## The mean nearest-neighbour distance, density and effective hole mass of crystals that contain arsenic

The table covers 8 crystals that contain arsenic. Its columns give the mean nearest-neighbour distance, density and effective hole mass, as calculated with LDA in GPAW 26.7.0.

| crystal | structure | mean nearest-neighbour distance (Å) | density (g/cm³) | hole mass (mₑ) |
|---|---|---|---|---|
| Ga4SbAsP2 | I-4 | 2.3998 | 4.998 | 0.12 |
| GaAlAs2 | P-4m2 | 2.4382 | 4.578 | 0.15 |
| Al2GaSbAs2 | I-4m2 | 2.4854 | 4.507 | 0.16 |
| Al4SbAs3 | Amm2 | 2.4663 | 3.962 | 0.22 |
| Al2GaAs3 | Cmc2_1 | 2.4362 | 4.314 | 0.23 |
| Al4As3P | P3m1 | 2.4058 | 3.466 | 0.31 |
| Al4AsP3 | I-42m | 2.3643 | 2.774 | 0.32 |
| Al3As2N | Cmc2_1 | 2.0854 | 3.936 | 0.49 |

The table shows a tendency. The higher the density, the smaller the effective hole mass, in most cases. Compare Al2GaAs3 and Al4SbAs3. The density is 4.314 g/cm³ for Al2GaAs3 and 3.962 g/cm³ for Al4SbAs3. The effective hole mass is 0.23 mₑ for Al2GaAs3 and 0.22 mₑ for Al4SbAs3. So Al2GaAs3 has the higher density but the larger effective hole mass. Al4SbAs3 and Al3As2N have nearly the same density, 3.962 g/cm³ and 3.936 g/cm³. Their effective hole mass differs clearly, at 0.22 mₑ and 0.49 mₑ.